The following table contains calculated densities of states near the Fermi level for 6 crystals of space group R3 that contain silicon. The calculations used r2SCAN+rVV10 as implemented in VASP 6.6.1. The crystal structures were relaxed beforehand with r2SCAN, a different method from the one used for these values. The mean atomic mass is not a result of the calculations. It follows from the chemical formula.

```
crystal     mean atomic mass (u)  DOS within 0.2 eV of the Fermi level (states/eV per atom)
Pd3PtSi4                   78.34                                                       0.32
Co3NiSi4                   43.48                                                       0.38
Co3PtSi4                   60.53                                                       0.42
Ni3PtSi4                   60.44                                                       0.35
Co3PdSi4                   49.44                                                       0.42
CdCuSiGeO6                 37.27                                                       0.31
```

The values show no systematic dependence of the density of states near the Fermi level on the mean atomic mass. Among the crystals, the 3 that contain cobalt average 0.41 states/eV per atom in density of states near the Fermi level, against 0.33 states/eV per atom for the remainder.